Calculated data: density of states near the Fermi level, degree of spin polarisation near the Fermi level and net spin moment per atom of 18 crystals that contain oxygen. Method: PBE. Program: CP2K. The mean atomic mass is not a calculated result. It follows from the formula.

| crystal | structure | DOS within 0.2 eV of the Fermi level (states/eV per atom) | degree of spin polarisation (%) | mean atomic mass (u) | net moment per atom (μB) |
|---|---|---|---|---|---|
| KLaCrO4 | I4mm | 0.7 | 100.0 | 42.00 | 0.29 |
| Cr2AuRuO4 | C2/m | 0.7 | 26.7 | 58.25 | 0.76 |
| NaYVO4 | I4mm | 0.5 | 88.8 | 32.40 | 0.12 |
| CdCo2O3 | I-4m2 | 0.5 | 91.0 | 46.38 | 1.01 |
| Ba2RuO4 | I4/mmm | 0.5 | 13.1 | 62.82 | 0.23 |
| La2ZnMoO6 | R-3 | 0.5 | 100.0 | 53.51 | 0.20 |
| La2TiCoO6 | Fm-3m | 0.5 | 96.1 | 48.06 | 0.30 |
| SrRuO3 | I4/mcm | 0.4 | 35.3 | 47.34 | 0.37 |
| TiFeO3 | R-3 | 0.4 | 100.0 | 30.34 | 0.80 |
| HfTi2PbO6 | R32 | 0.4 | 62.7 | 57.74 | 0.17 |
| Li2MnFeO4 | I-4m2 | 0.3 | 40.3 | 23.58 | 1.03 |
| Sr2NbRuO6 | C2/m | 0.3 | 88.6 | 46.52 | 0.10 |
| CrHg2O4 | I4/mmm | 0.3 | 31.6 | 73.88 | 0.17 |
| KLaMoO4 | I4mm | 0.3 | 45.9 | 48.28 | 0.20 |
| HfRuPb2O6 | Fm-3m | 0.3 | 96.7 | 79.00 | 0.20 |
| Ba2VSbO6 | P4/mmm | 0.3 | 81.6 | 54.34 | 0.14 |
| LuFeBiO | P4/nmm | 0.3 | 30.1 | 113.95 | 0.69 |
| Ba2FeMoO6 | Fm-3m | 0.2 | 100.0 | 52.24 | 0.40 |

No clear trend connects mean atomic mass with net spin moment per atom for these crystals. Compare Cr2AuRuO4 with HfTi2PbO6. Mean atomic mass: 58.25 u and 57.74 u, nearly the same. Net spin moment per atom: 0.76 μB and 0.17 μB, clearly different.